**Computed lattice parameter c, formation energy, density and volume per atom of crystals of space group Cm that contain platinum**

We computed lattice parameter c, formation energy, density and volume per atom with PBE in CP2K for 7 crystals of space group Cm that contain platinum, and the table gives the results.

```
crystal        c (Å)  formation energy (eV/atom)  density (g/cm³)  volume per atom (Å³)
K2Pt4Se3S3     7.780                       -0.67              6.5                 25.43
KNaPt4Se3S3    7.610                       -0.63              6.7                 24.30
Na2Pt4Se3S3    7.189                       -0.60              7.1                 22.58
Ga2Pt3Sn2      5.565                       -0.43             11.5                 19.90
Al5CoPt        8.163                       -0.36              6.4                 14.51
Ni2PdPtIr4Si8  8.091                       -0.59             10.3                 14.19
Cu3AgPt        6.664                       -0.01             11.6                 14.09
```

There is a clear tendency in the table for a higher density to come with a smaller lattice parameter c. The tendency does not hold for Ni2PdPtIr4Si8 and KNaPt4Se3S3. The density is 10.3 g/cm³ for Ni2PdPtIr4Si8 and 6.7 g/cm³ for KNaPt4Se3S3, while the lattice parameter c is 8.091 Å and 7.610 Å respectively, so the lattice parameter c of Ni2PdPtIr4Si8 is larger. PBE usually gives volumes slightly larger than measured, and so densities slightly too low.